Results for crystals of space group P1: band gap and density

The table below lists the band gap and density of 13 crystals of space group P1, which I calculated with PBEsol in VASP.

| crystal | band gap (eV) | density (g/cm³) |
|---|---|---|
| Ta2NbW3C5 | 0.00 | 14.112 |
| Sr3CaIn2Pd4 | 0.00 | 6.550 |
| ZrHf3SiCN2 | 0.00 | 10.374 |
| Zn6Te2Se3S | 0.42 | 5.952 |
| Si3GeAs4O2 | 0.70 | 4.047 |
| Zn4Cd6TeSe3S6 | 0.91 | 5.131 |
| V4AlGaBi2O16 | 1.74 | 5.950 |
| Mg3Si2Ge2SnN8 | 1.81 | 4.419 |
| Zn5CdW2N8 | 2.21 | 7.590 |
| Li3AgC2O6 | 2.50 | 3.203 |
| TaNb5O15 | 2.66 | 5.512 |
| Al3InP2O10 | 3.61 | 4.203 |
| K2Li8TaNbO10 | 4.09 | 3.966 |

- Looking at the densities and band gaps together, a higher density is mostly accompanied by a smaller band gap.
- The tendency does not hold for Zn5CdW2N8 and Si3GeAs4O2. The density of Zn5CdW2N8 is higher (7.590 g/cm³, against 4.047 g/cm³ for Si3GeAs4O2). Its band gap is larger (2.21 eV, against 0.70 eV).
- Separating the 3 crystals that contain carbon from the rest gives mean densities of 9.230 g/cm³ and 5.332 g/cm³, respectively.